The maximum atomic spin moments below were calculated for 14 crystals that contain chromium with r2SCAN, using VASP. Structures were relaxed beforehand with PBE+U. Mean atomic mass comes from the formula, not from the calculations.

```
crystal       structure  mean atomic mass (u)  max. spin moment of an atom (μB)
Li5Cr2Fe5O12         C2                    25                              4.09
NaMgCrF6           P321                    24                              2.87
CrAg2O3            Pnna                    53                              2.71
MnCrO3           Pna2_1                    31                              3.92
YCr2AgO6         Pmn2_1                    40                              2.55
LiMg6CrO8        P4/mmm                    21                              2.84
Ba4TiCr3O12        Cmmm                    47                              2.25
V2Cr2Cu2O11        C2/m                    30                              1.74
CrTlSiO4          P2_13                    50                              2.75
Cr4Bi2O11          C2/m                    47                              2.33
NaCrIn2F6         Fm-3m                    42                              2.86
CrBeCoO4           Pnma                    26                              2.90
RbKCrF6          P6_3mc                    32                              1.95
CaCrB2O6            R-3                    21                              2.18
```

Of all entries, Li5Cr2Fe5O12 has the largest maximum atomic spin moment (4.09 μB) and V2Cr2Cu2O11 the smallest (1.74 μB). No clear link between mean atomic mass and maximum atomic spin moment appears here.